Calculated values of distance to the site's neighbours and change in volume per atom are given for 11 point defects in crystals that contain arsenic. The calculations used SevenNet-0 in SevenNet.

| crystal | crystal structure | defect | mean distance to neighbours (Å) | change in volume (%) |
|---|---|---|---|---|
| NiAsSe | P2_13 | P-doped, cell of 24 atoms | 2.35 | -0.91 |
| BeGeAsP | R3m | 25% S | 2.22 | -1.86 |
| Al6SbAs2P3 | P3m1 | 12.5% Si | 2.43 | 0.05 |
| Ga4InAs5 | I-4 | 25% Be | 2.31 | -5.75 |
| Na2Zn2SbAs | P4mm | 12.5% Li | 2.73 | -0.11 |
| B4AsN3 | Pmm2 | 25% Ge | 2.36 | 66.93 |
| La2Zn2SbAsO2 | P4mm | 25% Ga | 2.82 | 0.69 |
| Al2In3As5 | Imm2 | Mg-doped, cell of 30 atoms | 2.61 | -0.41 |
| Al5SbAs3P | R3m | C-doped, cell of 40 atoms | 2.04 | -2.89 |
| In2AsP | R3m | S-doped, cell of 28 atoms | 2.64 | -0.54 |
| In2Pt8As | P4/mmm | 12.5% Ag | 2.90 | 0.91 |

The change in volume per atom of B4AsN3 with 25% Ge is the largest in the table, at 66.93 %, and that of Ga4InAs5 with 25% Be the smallest, at -5.75 %. As a tendency, a larger distance to the site's neighbours goes with a larger change in volume per atom. For Na2Zn2SbAs with 12.5% Li and B4AsN3 with 25% Ge the order is different: Na2Zn2SbAs with 12.5% Li has the larger distance to the site's neighbours (2.73 Å versus 2.36 Å), while its change in volume per atom (-0.11 %) is smaller than that of B4AsN3 with 25% Ge (66.93 %). Compare P-doped NiAsSe and B4AsN3 with 25% Ge: close in distance to the site's neighbours (2.35 Å, 2.36 Å), they are well apart in change in volume per atom (-0.91 %, 66.93 %).